Calculated density and minimum optical phonon frequency for crystals that contain zinc

We look at 10 crystals that contain zinc. Their density and minimum optical phonon frequency were calculated with MACE-MPA-0. The code was MACE.

```
crystal             density (g/cm³)  min. optical phonon at Γ (cm⁻¹)
Mg4ZnO5 (C2/m)                  4.1                              136
Mg2ZnCdS4 (Pm)                  3.2                               53
Li2ZnSiSe2S2 (C2)               3.2                               80
SrHfZn2 (P4/mmm)                7.2                               72
TiZnCu2S4 (Pmn2_1)              3.9                               56
ZnHg2Se2S (Cm)                  6.7                               25
Ba2ZnN2 (I4/mmm)                5.3                               70
Zn2BeSe3 (Immm)                 5.9                             −285
ZnSnN2 (R3m)                    6.2                               83
ScZn2SbO6 (Fm-3m)               5.2                             −327
```

Knowing the minimum optical phonon frequency of a crystal here does not help to guess its density. The mean density is 4.2 g/cm³ for the 4 crystals that contain sulfur, and 5.7 g/cm³ for the others.

Read the negative entries in this table as imaginary frequencies. An imaginary frequency means that the structure is not stable in this form.